### Phosphorus vacancies in crystals that contain phosphorus: calculated maximum shift of a host atom, outward shift of the neighbours and defect formation energy

The table lists the maximum shift of a host atom, outward shift of the neighbours and defect formation energy of 19 phosphorus vacancies in crystals that contain phosphorus, calculated with MACE-MPA-0+D3(BJ) in MACE 0.3.16.

```
crystal     crystal structure                                                                                         defect  max. shift of a host atom (Å)  mean outward shift of neighbours (Å)  defect formation energy (eV)
BP                          –                                                             P vacancy, sheet, cell of 31 atoms                            0.1                                 0.076                          5.37
BPO4                      I-4                                                                    P vacancy, cell of 47 atoms                            0.2                                -0.054                         15.26
Ca4BiPO                  I4mm                                                                    P vacancy, cell of 34 atoms                            0.3                                 0.079                          4.09
B6AsP5                     Cm                                                      P vacancy (site 4 of 5), cell of 35 atoms                            0.3                                 0.289                          4.38
Al2AsP                  P-4m2                                                                    P vacancy, cell of 63 atoms                            0.3                                -0.318                          3.64
Al4GaP5                   R3m                                                      P vacancy (site 2 of 5), cell of 29 atoms                            0.4                                -0.363                          2.98
Al2Ga4AsP5               Pmm2                                                      P vacancy (site 1 of 5), cell of 47 atoms                            0.5                                -0.430                          2.71
AlIn6P7                 I-4m2                                                      P vacancy (site 3 of 4), cell of 27 atoms                            0.5                                -0.210                          2.64
In4As3P                 P-43m                                                                    P vacancy, cell of 31 atoms                            0.5                                -0.496                          1.63
BPS4                     I222                           P vacancy, +2.4% biaxial strain in the (001) plane, cell of 35 atoms                            0.5                                -0.460                          2.23
AlGa2P3                  C2/m                                             P vacancy (next to 3 Ga and 1 P), cell of 23 atoms                            0.6                                -0.242                          2.19
AlPS4                    P222                                                      P vacancy (site 1 of 2), cell of 23 atoms                            0.7                                -0.363                          3.58
Al2Ga2BP5                 R3m                                             P vacancy (next to 3 B and 1 Ga), cell of 29 atoms                            0.8                                 0.609                          1.36
Al2InP3                  P3m1  P vacancy (next to 3 Al and 1 In), −2.4% biaxial strain in the (0001) plane, cell of 23 atoms                            0.8                                -0.323                          2.63
Ga3As2P                  P3m1                                                                    P vacancy, cell of 23 atoms                            0.9                                -0.380                          2.68
Ga3InB2P6                P3m1                                                      P vacancy (site 5 of 6), cell of 35 atoms                            0.9                                 0.214                          1.95
GaIn3As3P                 R3m                                                                    P vacancy, cell of 31 atoms                            1.1                                -0.315                          1.81
AlB3P2N2                   Cm                                                      P vacancy (3-fold site), cell of 31 atoms                            1.5                                -0.065                          0.89
ZnCdP2S6                   C2                                                                    P vacancy, cell of 29 atoms                            1.9                                -0.508                          2.04
```

The P vacancy in ZnCdP2S6 has the largest maximum shift of a host atom in the set, 1.9 Å, while the P vacancy in BP has the smallest maximum shift of a host atom, 0.1 Å. As a tendency, the defect formation energy and the maximum shift of a host atom move in opposite directions. The P vacancy in Ga3As2P and the P vacancy in In4As3P are one exception to this tendency: the P vacancy in Ga3As2P has the higher defect formation energy (2.68 eV against 1.63 eV), yet its maximum shift of a host atom is larger (0.9 Å against 0.5 Å). The mean maximum shift of a host atom is 1.0 Å for the 3 crystals that contain sulfur and 0.6 Å for the others.